### Computed work function and density of states near the Fermi level of films that contain copper

The table lists the work function and density of states near the Fermi level of 13 films that contain copper. I calculated all values with PBE in SIESTA.

```
crystal         crystal structure                     film  work function (eV)  DOS within 0.2 eV of the Fermi level (states/eV per atom)
Al2Cu(110)           antifluorite                    8.2 Å                 4.3                                                      0.487
Co2Cu(0001)                     –  12 Å, Cu at the surface                 4.9                                                      0.723
CuAu3Sn4(100)                C2/m                   16.5 Å                 4.3                                                      0.452
Cu2Sb(100)                      –   8 Å, Cu at the surface                 4.6                                                      0.393
AlCu2Ru2(001)                   –   7 Å, Cu at the surface                 4.3                                                      1.134
LiCuPb(11-20)            P6_3/mmc                    9.3 Å                 3.9                                                      0.472
TiCu(101)                  P4/nmm                   16.6 Å                 3.8                                                      0.795
CuAuSn2(10-10)                  –   7 Å, Sn at the surface                 4.1                                                      0.651
In8CuAu(010)                 C222                   17.9 Å                 3.7                                                      0.410
MgAl2Cu(001)                    –   7 Å, Al at the surface                 3.8                                                      0.558
NiCu4(001)                   C2/m                   16.3 Å                 4.3                                                      0.476
NiCu5(001)                   P2/m                    6.2 Å                 4.7                                                      0.537
Hf2Cu(001)                 I4/mmm                   22.3 Å                 3.2                                                      1.103
```

The density of states near the Fermi level is highest for AlCu2Ru2(001) (1.134 states/eV per atom) and lowest for Cu2Sb(100) (0.393 states/eV per atom). The density of states near the Fermi level does not follow the work function in any clear way here.